**Calculated elastic constant C11, elastic constant C44, elastic constant C12 and density of crystals of three elements**

Here we have 10 crystals of three elements. For each one the table gives the elastic constant C11, elastic constant C44, elastic constant C12 and density. These are calculated values, from PBE runs in SIESTA.

```
crystal          structure  C11 (GPa)  C44 (GPa)  C12 (GPa)  density (g/cm³)
Al2GaAs3             I-4m2      124.6         51      22.35             4.01
Ga2HgSe4               I-4       47.9         23      22.55             5.67
Ge2SeS                R-3m      111.4         57      23.50             4.85
Y2MgTe4              P-6m2       39.3          9      39.67             4.17
LiIn2Ge              F-43m       26.3          3      42.36             5.52
KPdF3     cubic perovskite      126.8         12      47.98             4.28
LaAlO3    cubic perovskite      332.4        155     116.73             6.36
NaLuO2            I4_1/amd      188.3         68     124.85             7.23
Al2FeRh            Heusler      314.4        125     127.84             6.92
TaVN2                P-6m2      608.2        227     186.13            10.91
```

For TaVN2 the density is 10.91 g/cm³. No crystal in the table goes above that. For Al2GaAs3 it is 4.01 g/cm³, and none goes below. Now compare elastic constant C12 and density. Crystals with a higher elastic constant C12 mostly have a higher density as well. This is a tendency, not a strict rule. The trend does not hold for every pair. Compare KPdF3 with Ga2HgSe4. The elastic constant C12 of KPdF3 is 47.98 GPa, that of Ga2HgSe4 is 22.55 GPa. But the density of KPdF3 is lower, at 4.28 g/cm³ against 5.67 g/cm³.